Using SIESTA with PBE+U, we computed the effective electron mass and minimum direct gap for a set of 15 crystals that contain oxygen, listed in the table that follows. Structural relaxation was done in a separate step with PBEsol, ahead of these calculations. Unlike the other columns, the mean atomic mass is taken straight from the formula.

```
crystal    structure  electron mass (mₑ)  mean atomic mass (u)  minimum direct gap (eV)
TaSbO5          P2/m                0.42                  54.7                      1.2
Sr2HfSnO6       P4/m                0.46                  56.8                      3.9
SrCaHf2O6     P4/mmm                0.48                  58.1                      4.0
BaZr2PbO6       I4mm                0.58                  62.3                      3.3
Ta3SbO10        Pmm2                0.63                  58.9                      1.7
Ba2HfTiO6     P4/mmm                0.63                  59.7                      2.7
Li2TaAsO6        R-3                0.67                  36.6                      3.1
ZrGeO4       P-42_1m                0.76                  38.0                      2.4
LiAuRe2O8        I-4                0.77                  58.7                      1.3
GeC2O6          C222                0.88                  21.4                      4.2
Ti2N2O        Cmc2_1                0.90                  27.9                      2.3
TaVO4         Cmc2_1                1.28                  49.3                      2.7
Ti2GeO6         C222                1.39                  29.4                      4.1
TiO2            Pbca                1.51                  26.6                      2.8
ZrTiO4            Pc                1.75                  33.8                      3.3
```

There is a general tendency for a larger effective electron mass to come with a lower mean atomic mass, with some exceptions. An exception to this trend shows up with Ba2HfTiO6 and TaSbO5. Although Ba2HfTiO6 has the larger effective electron mass of the two (0.63 mₑ against 0.42 mₑ), its mean atomic mass is higher, at 59.7 u against 54.7 u. ZrTiO4 stands out with the largest effective electron mass in the table (1.75 mₑ), and TaSbO5 has the smallest effective electron mass (0.42 mₑ).